Computed defect formation energy and maximum shift of a host atom for bromine interstitials

Listed here are 6 bromine interstitials together with their defect formation energy and maximum shift of a host atom, which were computed with MACE-MPA-0 using MACE 0.3.16.

```
crystal,crystal structure,defect,defect formation energy (eV),max. shift of a host atom (Å)
SrCaPBr,P4/mmm,"Br interstitial, cell of 33 atoms",-0.644,2.93
K3BrCl2,P-6m2,"Br interstitial, cell of 25 atoms",0.588,2.81
KBrO3,R3m,"Br interstitial, cell of 46 atoms",0.840,1.50
BeBr2,P3_121,"Br interstitial, cell of 28 atoms",2.682,1.18
Rb2PtBr6,Fm-3m,"Br interstitial, cell of 37 atoms",0.505,0.64
Sc2PBr3,P4/mmm,"Br interstitial, cell of 25 atoms",0.119,0.61
```

Of all the crystals in the table, the Br interstitial in SrCaPBr shows the largest maximum shift of a host atom (2.93 Å) and the Br interstitial in Sc2PBr3 the smallest (0.61 Å). The defect formation energy and the maximum shift of a host atom show no clear relation to each other in this table.